Table of films that contain hafnium with computed work function and density of states near the Fermi level

For 7 films that contain hafnium, we calculated work function and density of states near the Fermi level with PBEsol as implemented in GPAW, and the results are collected below.

| crystal | crystal structure | film | work function (eV) | DOS within 0.2 eV of the Fermi level (states/eV per atom) |
|---|---|---|---|---|
| Hf4CN2(100) | I-4m2 | 11.3 Å | 3.134 | 0.49 |
| Hf2HC(11-20) | R-3m | 8.2 Å | 3.419 | 0.53 |
| HfVN2(11-20) | P-6m2 | 7.1 Å | 2.920 | 0.61 |
| HfVGa(001) | – | 7 Å, Ga at the surface | 3.690 | 0.72 |
| Sc2HfNbGa4(110) | – | 8 Å, Hf at the surface | 3.693 | 0.79 |
| HfNi4W(100) | C2/m | 7.8 Å | 4.991 | 0.92 |
| HfTa3(010) | Cmmm | 4.7 Å | 4.579 | 1.77 |

At one end of the work function range we find HfNi4W(100) with 4.991 eV, and at the other end HfVN2(11-20) with 2.920 eV. On the whole, the work function follows the density of states near the Fermi level: a crystal with a higher density of states near the Fermi level usually has a larger work function. The tendency does not hold for HfVN2(11-20) and Hf4CN2(100). The density of states near the Fermi level is 0.61 states/eV per atom for HfVN2(11-20) and 0.49 states/eV per atom for Hf4CN2(100), while the work function is 2.920 eV and 3.134 eV respectively, so the work function of HfVN2(11-20) is smaller.